The table lists 7 crystals of three elements with their effective electron mass, volume per atom and band gap, calculated with r2SCAN+rVV10 in VASP. The mean atomic mass is not a result of the calculations. It follows from the formula.

| crystal | structure | electron mass (mₑ) | mean atomic mass (u) | volume per atom (Å³) | band gap (eV) |
|---|---|---|---|---|---|
| ZnPbSe2 | Cm | 0.175 | 108 | 27.747 | 0.857 |
| W4Te7Se | Pm | 0.616 | 142 | 25.230 | 0.918 |
| HfPtS4 | P2/m | 0.450 | 84 | 20.602 | 0.964 |
| MnH2O2 | P-3m1 | 0.400 | 18 | 8.633 | 1.188 |
| TaCoSi | half-Heusler | 1.485 | 89 | 14.512 | 1.441 |
| LiMgAs | half-Heusler | 0.299 | 35 | 19.369 | 1.708 |
| Sn2OF2 | C2/m | 0.779 | 58 | 17.893 | 2.562 |

The band gap ranges from 0.857 eV for ZnPbSe2 to 2.562 eV for Sn2OF2. Comparing any two crystals, the one with the larger volume per atom usually has the smaller band gap. LiMgAs and MnH2O2 go against this tendency: LiMgAs has the larger volume per atom (19.369 Å³ against 8.633 Å³), yet its band gap, 1.708 eV, is larger than that of MnH2O2, 1.188 eV.